Calculated values: distance to the site's neighbours, change in volume per atom and maximum gap near the Fermi level of point defects in crystals that contain tellurium

The following table gives calculated distance to the site's neighbours, change in volume per atom and maximum gap near the Fermi level for 10 point defects in crystals that contain tellurium. The calculations used r2SCAN+D3(BJ) as implemented in VASP.

```
crystal    crystal structure                      defect  mean distance to neighbours (Å)  change in volume (%)  max. gap near the Fermi level (eV)
W2TeSe2S                P3m1                     5.56% P                            2.381                  −0.4                                 0.4
BiSbTe3                 P3m1                     3.7% As                            3.058                  −1.6                                 0.4
Sb2Te3                  R-3m                    7.14% Mg                            2.982                  −1.3                                 0.5
Sb4Te5Se                 R3m   P-doped, cell of 40 atoms                            2.669                  −1.7                                 0.3
Sb6Te8Se                  Cm                    12.5% As                            2.978                  −4.1                                 0.3
Ga8Te3Se5               P3m1                    6.67% Sb                            2.594                   0.5                                 0.5
Ga3InTe4                P3m1                    5.56% Si                            2.569                  −0.3                                 0.4
GaInTe2                 P3m1                    5.56% Br                            2.856                  −0.8                                 0.5
Ga4Te3Se                P3m1  Br-doped, cell of 32 atoms                            2.689                  −0.6                                 0.3
Bi2Sb4Te9              P-3m1                    11.1% As                            2.930                  −4.6                                 0.3
```

In most pairs of crystals, the one whose change in volume per atom is larger has the smaller distance to the site's neighbours. BiSbTe3 with 3.7% As has a larger change in volume per atom than Bi2Sb4Te9 with 11.1% As (−1.6 % against −4.6 %), yet its distance to the site's neighbours is larger, at 3.058 Å against 2.930 Å. Among the crystals listed, BiSbTe3 with 3.7% As has the largest distance to the site's neighbours, at 3.058 Å, and W2TeSe2S with 5.56% P the smallest distance to the site's neighbours, at 2.381 Å.